The table lists work function and density of states near the Fermi level for 12 films with (010) faces. We compute every value with r2SCAN, running VASP 6.6.1. The structures we start from come out of an earlier relaxation with LDA, not with the method used here.

| crystal | crystal structure | film | work function (eV) | DOS within 0.2 eV of the Fermi level (states/eV per atom) |
|---|---|---|---|---|
| W3Mo(010) | Cmmm | 8.9 Å | 4.8 | 0.61 |
| ZrTiSi4(010) | Pmmn | 7.2 Å | 4.4 | 0.32 |
| TiTaW2(010) | Cmm2 | 4.5 Å | 4.7 | 1.10 |
| TiMo(010) | Cmmm | 9.2 Å | 4.8 | 0.97 |
| Ti3AlCu2(010) | Pmmn | 8.3 Å | 4.1 | 0.90 |
| CdNiPt2(010) | C2/m | 4.1 Å | 4.7 | 1.67 |
| HfTiN2(010) | C2/m | 6.1 Å | 3.3 | 0.43 |
| TiTaAl4(010) | Amm2 | 3.9 Å | 4.2 | 0.52 |
| TiO(010) | C2/m | 6.1 Å | 2.7 | 0.36 |
| MnCoSi(010) | Pnma | 3.5 Å | 4.5 | 0.56 |
| NbW(010) | Cmmm | 9.0 Å | 4.7 | 0.79 |
| TaNb2CN2(010) | Immm | 8.8 Å | 3.1 | 0.43 |

The density of states near the Fermi level runs from 0.32 states/eV per atom for ZrTiSi4(010) up to 1.67 states/eV per atom for CdNiPt2(010). When the work function goes up, the density of states near the Fermi level mostly goes up with it. Take MnCoSi(010) and Ti3AlCu2(010). The work function of MnCoSi(010) is larger, 4.5 eV against 4.1 eV, but its density of states near the Fermi level, 0.56 states/eV per atom, is lower than that of Ti3AlCu2(010), 0.90 states/eV per atom.